Crystals of three elements, net spin moment per atom, density of states near the Fermi level and degree of spin polarisation near the Fermi level

Table of net spin moment per atom, density of states near the Fermi level and degree of spin polarisation near the Fermi level, calculated with r2SCAN in GPAW, covering 8 crystals of three elements. Geometries: taken from a prior relaxation with PBE+D3(BJ).

| crystal | structure | net moment per atom (μB) | DOS within 0.2 eV of the Fermi level (states/eV per atom) | degree of spin polarisation (%) |
|---|---|---|---|---|
| TaReSe4 | P-6m2 | 0.09 | 0.57 | 20.25 |
| VAsBr | P3m1 | 0.36 | 0.51 | 64.03 |
| NbVSe4 | P-6m2 | 0.15 | 0.45 | 8.39 |
| YMoSe3 | P3m1 | 0.42 | 0.45 | 27.05 |
| VSbTe4 | P-6m2 | 0.18 | 0.38 | 22.24 |
| VSbS4 | P-6m2 | 0.17 | 0.30 | 19.16 |
| VSeS | P-6m2 | 0.31 | 0.24 | 28.82 |
| VMoS4 | P-6m2 | 0.16 | 0.14 | 52.94 |

Plotted against the degree of spin polarisation near the Fermi level, the density of states near the Fermi level would show no clear pattern for these entries.